Indium-doped crystals: computed maximum atomic spin moment and maximum gap near the Fermi level

We calculated the maximum atomic spin moment and maximum gap near the Fermi level of 7 indium-doped crystals. The method was PBEsol, and the program was ABINIT 10.8.3. The results are in the table.

| crystal | crystal structure | defect | max. spin moment of an atom (μB) | max. gap near the Fermi level (eV) |
|---|---|---|---|---|
| TiNF | I4_1md | In-doped, cell of 30 atoms | 0.162 | 1.711 |
| ZnCdSnO4 | Imma | In-doped, cell of 28 atoms | 0.114 | 0.504 |
| Mg2SiGeN4 | Pc | In-doped, cell of 32 atoms | 0.159 | 2.986 |
| SrF2 | fluorite | In-doped, cell of 24 atoms | 0.433 | 3.656 |
| Zn2SiO4 | I-42d | In-doped, cell of 28 atoms | 0.108 | 2.117 |
| Li2SiO3 | Cmc2_1 | In-doped, cell of 36 atoms | 0.269 | 3.912 |
| Li4TiO4 | Cmcm | In-doped, cell of 36 atoms | 0.175 | 4.071 |

A larger maximum gap near the Fermi level generally went with a larger maximum atomic spin moment. This was a tendency, not a strict rule. In-doped Li4TiO4 went against this. Its maximum gap near the Fermi level was larger than that of In-doped SrF2 (4.071 eV against 3.656 eV). Yet its maximum atomic spin moment was smaller: 0.175 μB against 0.433 μB. The largest maximum gap near the Fermi level belonged to In-doped Li4TiO4. It came to 4.071 eV. The smallest belonged to In-doped ZnCdSnO4, at 0.504 eV.